For 8 crystals that contain zinc, the minimum optical phonon frequency and volume per atom given here were obtained from PBEsol calculations carried out with the unnamed code.

```
crystal	structure	min. optical phonon at Γ (cm⁻¹)	volume per atom (Å³)
Mg2Zn3CdO6	Cm	59.7	12.431
Zn2Ni2BiAs	P4mm	75.5	15.282
Zn3Pt2	P6_3/mmc	45.0	16.762
ZnHgSe2	R-3m	-44.7	20.541
Zn2CdSe2S	P3m1	41.4	23.104
Zn5HgTe5S	P3m1	19.5	27.449
ZnHgTeSe	R3m	29.5	28.253
Zn3Hg3Te4Se2	P3m1	16.5	29.214
```

In general, a higher minimum optical phonon frequency goes along with a smaller volume per atom in this set. ZnHgTeSe and ZnHgSe2 go against this: ZnHgTeSe has the higher minimum optical phonon frequency of the two (29.5 cm⁻¹ against −44.7 cm⁻¹), yet its volume per atom is larger (28.253 Å³ against 20.541 Å³). The volume per atom is largest for Zn3Hg3Te4Se2, at 29.214 Å³, and smallest for Mg2Zn3CdO6, at 12.431 Å³. Averaged over the 3 entries that contain tellurium, the volume per atom is 28.305 Å³, compared with 17.624 Å³ for the rest.

In the phonon table, negative frequencies stand for imaginary modes, and their presence means that the structure is not stable in the form given here.